# Results on density of states near the Fermi level and Fermi velocity for crystals of space group R-3m

Calculations with GPAW 26.7.0 at the PBE level have now been completed for 7 crystals of space group R-3m, and the table gives their density of states near the Fermi level and Fermi velocity. Before these calculations, all structures were relaxed with PBEsol. Mean atomic masses were taken from the formulas, not from the calculations.

```
crystal  mean atomic mass (u)  DOS within 0.2 eV of the Fermi level (states/eV per atom)  mean Fermi velocity (×10⁵ m/s)
SrCa                       64                                                      1.282                            2.87
TaRu                      141                                                      1.178                            4.25
TaMo                      138                                                      0.920                            5.64
TaSiB2                     58                                                      0.505                            5.58
TaSiGe2                    89                                                      0.427                            5.96
Ti2CO                      31                                                      0.416                            4.85
LiZn                       36                                                      0.331                            9.76
```

With some exceptions, the crystals whose density of states near the Fermi level is higher show a lower Fermi velocity. For TaMo and Ti2CO, things go the other way: TaMo leads in density of states near the Fermi level with 0.920 states/eV per atom against 0.416 states/eV per atom, but its Fermi velocity is higher, at 5.64 ×10⁵ m/s compared with 4.85 ×10⁵ m/s. Among these crystals, LiZn has the highest Fermi velocity (9.76 ×10⁵ m/s) and SrCa the lowest (2.87 ×10⁵ m/s).